Here we turn to 9 crystals of space group Pm-3n. Their volume per atom and formation energy, as listed in the table, come from calculations with PBEsol performed in VASP 6.6.1. As for the mean atomic mass, it follows from the formula alone and is not a product of the calculations.

| crystal | volume per atom (Å³) | formation energy (eV/atom) | mean atomic mass (u) |
|---|---|---|---|
| Nb3Tl | 18.364 | 0.142 | 120.77 |
| Ta3Sn | 18.226 | -0.082 | 165.39 |
| Ga3Pt | 15.521 | -0.297 | 101.06 |
| IrMo3 | 15.094 | -0.104 | 120.02 |
| V3Sn | 14.717 | -0.115 | 67.88 |
| V3Ge | 13.036 | -0.387 | 56.36 |
| V3Si | 12.581 | -0.516 | 45.23 |
| AlCu3 | 12.176 | -0.147 | 54.41 |
| Cr3Si | 11.120 | -0.401 | 46.02 |

The volume per atom ranges from 11.120 Å³ for Cr3Si to 18.364 Å³ for Nb3Tl. Crystals with a higher mean atomic mass tend to have a larger volume per atom as well.

A comparison of Ta3Sn with Nb3Tl runs the other way. With 165.39 u against 120.77 u, the mean atomic mass of Ta3Sn is higher, while its volume per atom, 18.226 Å³ against 18.364 Å³, is smaller. Replacing one element by the next member below it in the same group, as in V3Si 12.581 Å³, V3Ge 13.036 Å³, V3Sn 14.717 Å³, raises the volume per atom at every step.